The table below covers 18 crystals of space group Fmm2 that contain arsenic and gives the lattice parameter a and density of each. PET-OMat-S calculations in UPET 0.3.1 supply every value.

```
crystal         a (Å)  density (g/cm³)
Mg6SbAs2P       8.753            2.986
Al3BAs2P2       7.617            3.231
Al2Ga2As3P      8.046            4.068
Al3GaAs2N2      7.100            4.179
AlGa3As2P2      7.951            4.180
Al2Ga2Sb3As     8.655            4.626
Al2In2Sb3As     8.902            4.790
AlGa3Sb2As2     8.466            4.866
AlGaIn2As4      8.429            4.909
Ga2In2As3P      8.329            5.018
Al2Ga2BiAs3     8.365            5.037
Ga4In4SbAs5P2   8.422            5.058
AlGa3As2N2      7.217            5.097
In8Sb7As        9.314            5.377
Li2Ag2Sn2SbAs3  8.967            5.432
GaIn3As2N2      7.638            5.920
In8AsN7         7.330            6.511
CuPd5As2P2      7.787            7.376
```

At 7.376 g/cm³, the density of CuPd5As2P2 is the highest in the table. Mg6SbAs2P sits at the other end with 2.986 g/cm³. In these data, the lattice parameter a does not follow the density in any clear way. The 10 crystals that contain aluminium have a mean density of 4.498 g/cm³. The others average 5.460 g/cm³.